**Distance to the site's neighbours and change in volume per atom in point defects in crystals that contain silicon**

The values in the following table are the distance to the site's neighbours and change in volume per atom of 16 point defects in crystals that contain silicon. I obtained them from PET-OMat-S calculations carried out in UPET.

```
crystal   crystal structure                                            defect  mean distance to neighbours (Å)  change in volume (%)
TiTaSi4              P2_1/m                                          6.25% Bi                           2.7940                   4.8
V3Si                  Pm-3n                                          16.7% Cr                           2.7123                  −2.1
Co4SiGe3                 R3  12.5% Fe, −1% biaxial strain in the (0001) plane                           2.6043                  −0.1
Si2GeC                 P3m1                        Bi-doped, cell of 36 atoms                           2.5900                   2.0
Si                  diamond                        Sb-doped, cell of 32 atoms                           2.5839                   1.7
CoNiSi4              P4/nmm                        Ge-doped, cell of 48 atoms                           2.5836                   0.6
Si4Ge7Sn               P3m1                        Al-doped, cell of 36 atoms                           2.5659                   0.4
Cr3Si                 Pm-3n                                            25% Zn                           2.5630                   1.2
CdSiP2                I-42d                        Ge-doped, cell of 32 atoms                           2.3502                   0.8
TiSi6C7                 R3m                                          5.56% Al                           2.0078                   0.9
Si3GeO8                C2/m                         B-doped, cell of 36 atoms                           1.9570                   1.5
Si2N2O               Cmc2_1                                            25% Ga                           1.8940                   6.7
HfSiO4             I4_1/amd                                          12.5% Re                           1.8603                   2.2
Al2SiO5                 P-1                         V-doped, cell of 32 atoms                           1.8102                   2.3
Cr2SiO4                Fddd                        Ge-doped, cell of 28 atoms                           1.7726                   1.8
Si5C                  P-6m2                                           3.33% B                           1.6655                  −3.0
```

The largest change in volume per atom in the table belongs to Si2N2O with 25% Ga (6.7 %), the smallest to Si5C with 3.33% B (−3.0 %). In this table the change in volume per atom and the distance to the site's neighbours show no clear relation. A mean change in volume per atom of 2.9 % for the 5 crystals that contain oxygen stands against a mean of 0.7 % for all others.